The values below are calculated, not measured. They give the surface energy and mean nearest-neighbour distance of 12 films with (0001) faces, from PET-OMat-S runs in UPET.

```
crystal         crystal structure    film  surface energy (J/m²)  mean nearest-neighbour distance (Å)
MnZn3(0001)              P6_3/mmc   4.3 Å                  0.902                                 2.62
In3Ni2(0001)                P-3m1  10.7 Å                  0.940                                 2.65
Ag3Au(0001)              P6_3/mmc   9.6 Å                  0.714                                 2.92
Ge3N4(0001)                P6_3/m   6.2 Å                  1.877                                 1.80
PdPt3Bi8(0001)                R-3   7.8 Å                  0.601                                 2.83
Au(0001)                      hcp   4.8 Å                  0.619                                 2.92
Mg3Cd(0001)              P6_3/mmc   7.6 Å                  0.525                                 3.13
Cu(0001)                      hcp   6.4 Å                  1.414                                 2.55
Rh3Si2(0001)                P-3m1  15.1 Å                  1.662                                 2.41
WSi2(0001)                 P6_422   4.4 Å                  1.906                                 2.52
TaSi2(0001)                P6_422   6.6 Å                  1.971                                 2.57
Zr3N2(0001)                  R-3c  10.5 Å                  2.157                                 2.18
```

- In most cases, a crystal with a larger mean nearest-neighbour distance has a lower surface energy. This is a tendency, not a law.
- Among the departures from this tendency is TaSi2(0001). Its mean nearest-neighbour distance of 2.57 Å exceeds the 2.41 Å of Rh3Si2(0001), whereas its surface energy (1.971 J/m²) is higher than the 1.662 J/m² found for Rh3Si2(0001).
- The mean nearest-neighbour distance ranges from 1.80 Å for Ge3N4(0001) to 3.13 Å for Mg3Cd(0001).
- MnZn3(0001) and TaSi2(0001) have nearly the same mean nearest-neighbour distance: 2.62 Å and 2.57 Å. Their surface energy differs clearly, 0.902 J/m² against 1.971 J/m².